**Band gap and ionisation energy calculated for films that contain tellurium**

We consider 7 films that contain tellurium. Their band gap and ionisation energy were calculated at the r2SCAN level with GPAW 26.7.0 and are listed in the table.

| crystal | crystal structure | film | band gap (eV) | ionisation energy (eV) |
|---|---|---|---|---|
| MgCdTe2(11-20) | R3m | 11.4 Å | 2.3 | 5.79 |
| ZnHgTeSe(11-20) | R3m | 6.5 Å | 1.3 | 5.54 |
| ZnTe(110) | zinc blende | 17.1 Å | 2.1 | 5.40 |
| HgZnTe2(11-20) | R3m | 8.9 Å | 1.5 | 5.35 |
| ZnHg2Te3(010) | Imm2 | 13.3 Å | 1.0 | 5.19 |
| RbInTe2(101) | I4/mcm | 5.6 Å | 2.2 | 4.70 |
| K2Te(111) | antifluorite | 9.5 Å | 2.6 | 3.64 |

The values of the ionisation energy span a range between K2Te(111), at 3.64 eV, and MgCdTe2(11-20), at 5.79 eV. Within this table, the band gap and the ionisation energy show no clear relation.